### Calculated formation energy, mean nearest-neighbour distance, maximum zone-centre phonon frequency without LO shift and minimum optical phonon frequency of crystals of space group P3m1

We computed the formation energy, mean nearest-neighbour distance, maximum zone-centre phonon frequency without LO shift and minimum optical phonon frequency of 12 crystals of space group P3m1 at the PET-OMat-S level in UPET, and the table gathers the values.

```
crystal    formation energy (eV/atom)  mean nearest-neighbour distance (Å)  max. phonon at Γ, no LO shift (cm⁻¹)  min. optical phonon at Γ (cm⁻¹)
SiC3                           0.4427                                 1.65                                1083.8                              328
Si5PbC6                        0.1772                                 1.91                                 918.3                               67
Al2GaN3                       -1.1446                                 1.91                                 759.2                              148
BSbP2                          0.2158                                 2.16                                 635.3                               77
Zr2TaSiC2                     -0.7885                                 2.35                                 623.6                               56
ZrCrMo4N6                     -0.6058                                 2.15                                 579.8                               91
Si2Ge                          0.0240                                 2.39                                 476.9                               75
Co8NiRu                        0.0538                                 2.47                                 279.0                               46
Ta3GeSn2                       0.4107                                 2.71                                 231.3                               27
In2Cu2Au                      -0.0730                                 2.63                                 193.3                               51
In3NiAg                       -0.0565                                 2.74                                 189.2                               68
InAu2Sb3                       0.0115                                 2.75                                 158.6                              -27
```

The formation energy and the maximum zone-centre phonon frequency without LO shift vary largely independently of each other across the table. SiC3 has the highest formation energy in the table, at 0.4427 eV/atom, and Al2GaN3 has the lowest formation energy, at -1.1446 eV/atom. Negative entries in the phonon table denote imaginary frequencies, which indicate that the structure is not stable in this form.